## Defect formation energy and outward shift of the neighbours of point defects in crystals that contain nitrogen

Below are defect formation energy and outward shift of the neighbours for 13 point defects in crystals that contain nitrogen. All numbers come from MACE-MPA-0 calculations run in MACE 0.3.16.

```
crystal    crystal structure                                           defect  defect formation energy (eV)  mean outward shift of neighbours (Å)
Si2GeN4               P2_1/m       Si vacancy (site 1 of 2), cell of 27 atoms                        11.478                                  0.05
Y3Sc4InN8                 Pm       Sc vacancy (site 3 of 4), cell of 31 atoms                         7.372                                  0.18
Ga5InN6                   Pm       Ga vacancy (site 2 of 5), cell of 23 atoms                         6.901                                  0.15
ScInN2                P4/mmm                     Sc vacancy, cell of 31 atoms                         6.881                                  0.15
Al2GaInN4                 Cm       Ga vacancy (site 2 of 2), cell of 31 atoms                         6.852                                  0.27
Ti3CN2                 P-3m1       Ti vacancy (next to 6 N), cell of 23 atoms                         4.402                                  0.08
Zr3N4                  I-43d                      N vacancy, cell of 27 atoms                         3.408                                  0.06
Mo2N                P6_3/mmc                     Mo vacancy, cell of 23 atoms                         2.151                                  0.05
TaNbN2                  Imm2                     Nb vacancy, cell of 35 atoms                         1.721                                  0.06
Ti6CN5                  P2/m  C-on-N antisite (site 3 of 3), cell of 24 atoms                         1.696                                 −0.01
In2AsN                 P-4m2                     As vacancy, cell of 31 atoms                         0.081                                 −0.22
GaAl3N4               Pmn2_1              Al-on-Ga antisite, cell of 32 atoms                        −1.865                                 −0.05
Y8C3N                   R-3m                N-on-C antisite, cell of 24 atoms                        −2.356                                 −0.02
```

A larger outward shift of the neighbours tends to come with a higher defect formation energy in this set. Not every pair fits. The Ga vacancy in Al2GaInN4 has 0.27 Å for the outward shift of the neighbours and the Si vacancy in Si2GeN4 has 0.05 Å, but the defect formation energy of the Ga vacancy in Al2GaInN4 (6.852 eV) is lower than that of the Si vacancy in Si2GeN4 (11.478 eV). Between the N-on-C antisite in Y8C3N (−2.356 eV) and the Si vacancy in Si2GeN4 (11.478 eV) lies the whole spread of defect formation energy in this table.